# Computed maximum atomic spin moments for crystals of three elements

Using SIESTA at the WC level, I obtained the maximum atomic spin moments of 10 crystals of three elements, as listed below. The structures used here had already been relaxed with PBE+D3(BJ). I obtained the mean atomic mass from the formula of each crystal, not from the calculations.

```
crystal         max. spin moment of an atom (μB)  mean atomic mass (u)
VMoS4 (P-6m2)                                0.5                    46
CoNiO4 (R-3m)                                0.7                    30
VSnS4 (P-6m2)                                0.5                    50
VSnS4 (P3m1)                                 1.2                    50
VPtTe4 (P2/m)                                1.7                   126
VWS4 (P-6m2)                                 0.6                    61
VPtSe4 (P2/m)                                1.4                    94
HfVS4 (P-6m2)                                0.8                    60
Ni2CuI6 (C2/m)                               1.1                   105
VPtS4 (P2/m)                                 1.2                    62
```

In most cases, the crystal with the larger maximum atomic spin moment also has the higher mean atomic mass. One counterexample is CoNiO4 compared with VSnS4 (P-6m2). Its maximum atomic spin moment is larger (0.7 μB versus 0.5 μB), while its mean atomic mass is lower (30 u versus 50 u). Averaged over the 3 crystals that contain platinum, the maximum atomic spin moment is 1.4 μB. The remaining crystals average 0.8 μB.